Mean nearest-neighbour distance, elastic constant C33, Poisson's ratio and Young's modulus in crystals of space group R3m

Below are mean nearest-neighbour distance, elastic constant C33, Poisson's ratio and Young's modulus for 11 crystals of space group R3m. The values come from MACE-MPA-0 calculations run in MACE.

```
crystal     mean nearest-neighbour distance (Å)  C33 (GPa)  Poisson's ratio  Young's modulus (GPa)
TlAuP2                                    2.475       73.8           0.4113                  29.26
SnPbSeS                                   2.987       58.1           0.3127                  50.61
Al4Sb2AsP                                 2.505      120.9           0.3112                  74.51
Ge4Sn                                     2.509      116.9           0.2971                  76.37
Ga4InSbP4                                 2.428      129.2           0.2877                  84.46
Ga2In3AsN4                                2.139      173.6           0.3132                 108.31
AlInCdO4                                  2.017      273.0           0.3665                 115.15
TaNb2AlCo8                                2.483      316.0           0.3557                 191.04
Ti2Co7Mo4                                 2.468      337.3           0.3272                 209.18
HfTi2Ta2N5                                2.172      381.0           0.3488                 251.99
TaNb2VC4                                  2.195      508.3           0.2563                 468.74
```

No clear link between mean nearest-neighbour distance and Poisson's ratio appears here. 0.4113 for TlAuP2 is the highest Poisson's ratio listed. The lowest is 0.2563, for TaNb2VC4.